## Crystals that contain aluminium compared by maximum atomic spin moments

Below are maximum atomic spin moments of 14 crystals that contain aluminium. None of the values is measured. They were computed in Quantum ESPRESSO with LDA. The structures were relaxed beforehand with PBEsol. Mean atomic mass comes from the chemical formula, not from the calculations.

```
crystal,mean atomic mass (u),max. spin moment of an atom (μB)
MnAlRu2 (Heusler),71.02,2.4
AlFeAs2Se6 (R3m),70.65,2.1
Mn3Al6CoCu2 (P4/mmm),42.73,2.0
AlFeAs2S6 (R3m),42.50,1.8
AlCo2Pt (I4/mmm),84.98,1.3
Al5Co3Cu4 (Cmm2),47.16,1.3
MnAl4FeMo6 (I4mm),66.20,0.7
TiAlO3 (R3c),24.57,0.7
AlCo (R-3m),42.96,0.5
Al3Co (R-3m),34.97,0.4
Al8Co3Cu3Pt2 (Pmm2),60.84,0.3
Al8Co3NiCu3Pt (Pmm2),52.32,0.0
Al2CoPt (P2_1),76.99,0.0
TiAlAg6 (Pmm2),90.26,0.0
```

By mean atomic mass, Mn3Al6CoCu2 and AlCo are almost equal, at 42.73 u and 42.96 u. By maximum atomic spin moment, they are not, at 2.0 μB and 0.5 μB. There is no clear pattern between the mean atomic mass and the maximum atomic spin moment in this data. Split the table by whether the crystals contain manganese. The 3 that do average 1.7 μB in maximum atomic spin moment. The rest average 0.8 μB.